For 8 crystals of space group I4/mmm that contain germanium, we calculate the density, lattice parameter c and Fermi velocity with r2SCAN, running the calculations in VASP, and collect the results in the table below. One column, the mean atomic mass, stands apart: the formula determines it, not the calculations.

```
crystal	density (g/cm³)	mean atomic mass (u)	c (Å)	mean Fermi velocity (×10⁵ m/s)
WGe2	12.1	109.7	8.1840	4.678
TaGe2	11.2	108.7	8.4714	8.459
RuGe2	9.0	82.1	8.1612	4.695
MoGe2	8.9	80.4	8.1948	4.172
NbGe2	8.1	79.4	8.5033	7.459
Zn3Ge	7.2	67.2	7.9584	13.842
TiGe2	6.7	64.4	8.5292	4.645
LaGe2	5.8	94.7	8.3304	7.366
```

Between MoGe2, at 4.172 ×10⁵ m/s, and Zn3Ge, at 13.842 ×10⁵ m/s, lie the Fermi velocities of all the other crystals. This set of crystals reveals no clear connection between the lattice parameter c and the Fermi velocity.